**Crystals of space group Imm2: band gap and formation energy**

The band gap and formation energy in this table came from r2SCAN calculations run in VASP 6.6.1, one for each of the 13 crystals of space group Imm2.

```
crystal,band gap (eV),formation energy (eV/atom)
W4SiGe5,0.000,0.91
Si2Ge3Sn,0.472,0.05
In2B3P5,0.314,-0.10
Pd3PtSiGe3,0.000,-0.39
Co3PtRuSi10,0.000,-0.39
GaIn2As3,0.220,-0.40
TiW3N2,0.000,-0.54
Ge2N2O,3.091,-0.63
LaYRh2As2,0.000,-1.25
Mg2CdSe2S,2.634,-1.27
ZnCd2O3,0.217,-1.32
Mg7SeS6,3.621,-1.62
ZrHfTiN3,0.000,-1.96
```

Put side by side, band gap and formation energy showed no clear relation for these crystals. For formation energy, the range ran from -1.96 eV/atom for ZrHfTiN3 up to 0.91 eV/atom for W4SiGe5. Averaged over the 4 crystals that contain silicon, the formation energy came to 0.04 eV/atom, and over the rest to -1.01 eV/atom.